# Table of net spin moment per atom and degree of spin polarisation near the Fermi level for crystals of space group Cm

In this experiment the net spin moment per atom and degree of spin polarisation near the Fermi level of 11 crystals of space group Cm were computed with r2SCAN, and VASP was used for all runs. The table collects the results. The geometries come from a prior relaxation with PBEsol, a method other than the one used for the properties.

\begin{tabular}{lrr}
\hline
crystal & net moment per atom (μB) & degree of spin polarisation (\%) \\
\hline
Fe3CoNi3 & 1.73 & 65 \\
Fe3CoPt3 & 1.70 & 60 \\
Co4Ni2Ru & 1.31 & 59 \\
CoNiPt2 & 0.88 & 67 \\
CoNi2Ag3 & 0.47 & 58 \\
CoNi2Cu3 & 0.42 & 47 \\
AlCo & 0.41 & 35 \\
CoCu5Pt & 0.27 & 29 \\
FeNi3B4 & 0.17 & 12 \\
NbVSe5 & 0.13 & 23 \\
FePt3B4 & 0.12 & 15 \\
\hline
\end{tabular}

Crystals with a higher degree of spin polarisation near the Fermi level tend to have a larger net spin moment per atom as well. Compare CoNiPt2 with Fe3CoPt3: although CoNiPt2 has the higher degree of spin polarisation near the Fermi level, 67 % as opposed to 60 %, its net spin moment per atom (0.88 μB) is smaller than that of Fe3CoPt3 (1.70 μB). With a degree of spin polarisation near the Fermi level of 59 % for Co4Ni2Ru and 58 % for CoNi2Ag3, the two crystals are almost alike in this respect, yet their net spin moment per atom differs markedly, 1.31 μB compared with 0.47 μB.